The minimum direct gap, electron affinity and ionisation energy of 8 films with (111) faces are listed in the table below. All values were calculated with HSE06@PBE in GPAW. The geometries used here had been obtained beforehand by relaxation with PBE.

```
crystal        crystal structure                     film  minimum direct gap (eV)  electron affinity (eV)  ionisation energy (eV)
Si(111)                  diamond         12.6 Å, H-capped                    2.345                   3.512                    5.11
SrF2(111)               fluorite                   13.5 Å                    8.407                   1.136                    9.47
Cs2PbCl6(111)              Fm-3m                   12.5 Å                    2.693                   5.312                    8.00
Tl2SnCl6(111)              Fm-3m                    5.9 Å                    4.092                   4.302                    8.22
Cd3Cl2F4(111)                  –  10 Å, Cl at the surface                    4.135                   5.029                    9.16
BaF2(111)               fluorite                   14.4 Å                    8.082                   0.933                    9.00
K2PdCl6(111)               Fm-3m                   17.2 Å                    2.479                   5.402                    7.87
C(111)                   diamond         10.3 Å, H-capped                    3.454                   0.683                    4.14
```

- The highest ionisation energy in the table is found for SrF2(111) (9.47 eV), and the lowest ionisation energy for C(111) (4.14 eV).
- A broad positive relation between minimum direct gap and ionisation energy is seen: the crystals with a larger minimum direct gap mostly show a higher ionisation energy.
- The tendency does not hold for C(111) and K2PdCl6(111). With a minimum direct gap of 3.454 eV, C(111) exceeds K2PdCl6(111) (2.479 eV), but its ionisation energy, 4.14 eV, is lower than that of K2PdCl6(111), 7.87 eV.